**Crystals of the Cu3Au type that contain fluorine, calculated lattice parameter a and density**

For 6 crystals of the Cu3Au type that contain fluorine, lattice parameter a and density were calculated with PBE using VASP 6.6.1 and are tabulated below. The formula alone gives the mean atomic mass. It is not a calculated result.

| crystal | a (Å) | mean atomic mass (u) | density (g/cm³) |
|---|---|---|---|
| V3F | 3.720 | 43 | 5.5 |
| Zn3F | 3.952 | 54 | 5.8 |
| Co3F | 3.603 | 49 | 7.0 |
| Cd3F | 4.368 | 89 | 7.1 |
| Pb3F | 4.719 | 160 | 10.1 |
| Hf3F | 4.304 | 139 | 11.5 |

The highest density belongs to Hf3F, at 11.5 g/cm³. The lowest density belongs to V3F, at 5.5 g/cm³. On the whole, the mean atomic mass is higher where the density is higher.

Compared with Zn3F, Co3F has the higher density (7.0 g/cm³ against 5.8 g/cm³), yet its mean atomic mass of 49 u is lower than the 54 u of Zn3F. Zn3F has heavier atoms yet is less dense than Co3F, because they take up more room: 15.43 Å³ per atom against 11.69 Å³.